The maximum zone-centre phonon frequency without LO shift and mean nearest-neighbour distance listed here for 11 crystals that contain lanthanum are calculated values (r2SCAN+D3(BJ)-ATM, the unnamed code). The mean atomic mass follows directly from each formula and is not an output of the calculations.

```
crystal             max. phonon at Γ, no LO shift (cm⁻¹)  mean nearest-neighbour distance (Å)  mean atomic mass (u)
LaGaAu (P6_3/mmc)                                 177.14                               2.8619                 135.2
La6MgAl (P4/mmm)                                  187.61                               3.5068                 110.6
La4Te3N2 (Pnnm)                                   494.27                               2.6944                 107.4
Li3LaBi2 (P-3m1)                                  357.43                               2.9219                  96.3
La4Se3N2 (Pnnm)                                   510.02                               2.6101                  91.2
La4N2O3 (Pnnm)                                    590.37                               2.4027                  70.2
LaAgO2 (P6_3/mmc)                                 627.44                               2.1335                  69.7
LaLuAl2O6 (P4/mmm)                                846.86                               1.9959                  46.4
La2Si2O7 (P2_1/m)                                1030.71                               1.7562                  40.5
LaYAl2O6 (P4/mmm)                                 811.15                               2.0060                  37.8
LaScAl2O6 (P4/mmm)                                909.07                               1.9793                  33.4
```

Of all entries, La2Si2O7 reaches the highest maximum zone-centre phonon frequency without LO shift, 1030.71 cm⁻¹, while LaGaAu has the lowest maximum zone-centre phonon frequency without LO shift, 177.14 cm⁻¹. In this table, a larger mean nearest-neighbour distance usually comes with a lower maximum zone-centre phonon frequency without LO shift. Not every pair fits. Although the mean nearest-neighbour distance of La6MgAl is larger than that of LaGaAu (3.5068 Å, 2.8619 Å), its maximum zone-centre phonon frequency without LO shift, 187.61 cm⁻¹, is higher than the 177.14 cm⁻¹ of LaGaAu. The 6 crystals that contain oxygen have a mean maximum zone-centre phonon frequency without LO shift of 802.60 cm⁻¹, the others one of 345.29 cm⁻¹.